Young's modulus, lattice parameter a and density in crystals of space group P-43m that contain arsenic from calculations

I calculated the Young's modulus, lattice parameter a and density of 16 crystals of space group P-43m that contain arsenic with PBEsol. The program used was GPAW. The results are collected in the table.

```
crystal      Young's modulus (GPa)  a (Å)  density (g/cm³)
Al4Sb3As                      79.0   6.04            4.141
Al4AsP3                      111.9   5.53            2.712
Al4As3P                      103.8   5.63            3.381
In4SbAs3                      63.1   6.18            5.655
AlIn3As4                      76.3   5.97            5.231
Li4Mg4Bi3As                   62.4   6.61            4.761
GaAl3As4                     101.6   5.69            4.067
Ga3InAs4                      89.3   5.79            5.346
Ga3AlAs4                     103.6   5.69            4.834
Li4Zn4AsP3                   123.5   5.73            4.024
Ga4Sb3As                      81.6   6.01            5.500
Al4SbAs3                      91.7   5.80            3.863
Ga4SbAs3                      93.6   5.80            5.324
Al3InAs4                      90.8   5.78            4.267
Li4Zn4As3P                   111.5   5.84            4.552
Li4Mg4BiAs3                   78.5   6.31            3.689
```

The Young's modulus ranges from 62.4 GPa for Li4Mg4Bi3As to 123.5 GPa for Li4Zn4AsP3. In most cases, a larger lattice parameter a goes with a lower Young's modulus. One exception can be seen when Li4Zn4As3P is compared with Al3InAs4. Li4Zn4As3P has the larger lattice parameter a, 5.84 Å against 5.78 Å. But its Young's modulus is higher, 111.5 GPa against 90.8 GPa. The mean Young's modulus differs between two groups. It is 112.7 GPa for the 4 crystals that contain phosphorus. It is 84.3 GPa for the others. The calculations say nothing about whether a crystal can be made. Some of the crystals in this list are only on paper.